This table covers 13 films with (11-20) faces. Its columns hold the work function and density of states near the Fermi level, which we obtain from r2SCAN calculations in VASP 6.6.1. All structures here are relaxed beforehand with PBEsol.

```
crystal           crystal structure                    film  work function (eV)  DOS within 0.2 eV of the Fermi level (states/eV per atom)
Y(11-20)                        hcp                   7.2 Å               2.981                                                      1.784
Zr2Ti2CN3(11-20)                R3m                   6.3 Å               3.016                                                      0.390
TaWN2(11-20)                   P3m1                   4.5 Å               3.351                                                      0.321
SrPdAs(11-20)              P6_3/mmc                   6.4 Å               3.502                                                      1.081
In2Bi(11-20)                  P-6m2                   8.1 Å               3.699                                                      0.475
Nb2CN(11-20)                   P3m1                   6.5 Å               3.714                                                      0.493
Hf2AsP(11-20)              P6_3/mmc                   5.5 Å               4.013                                                      0.359
TaSiC2(11-20)                   R3m                   8.0 Å               4.152                                                      0.204
FeNi(11-20)                 WC type                   6.2 Å               4.155                                                      0.666
MoN(11-20)                  WC type                  10.0 Å               4.285                                                      0.472
AlNi(11-20)                    P3m1                   5.4 Å               4.383                                                      0.775
CoRh(11-20)                    R-3m                   6.5 Å               4.402                                                      0.812
AlB2(11-20)                       –  8 Å, Al at the surface               4.947                                                      0.179
```

Knowing the density of states near the Fermi level of a crystal in this table tells us little about its work function. The work function is largest for AlB2(11-20) and smallest for Y(11-20): 4.947 eV against 2.981 eV.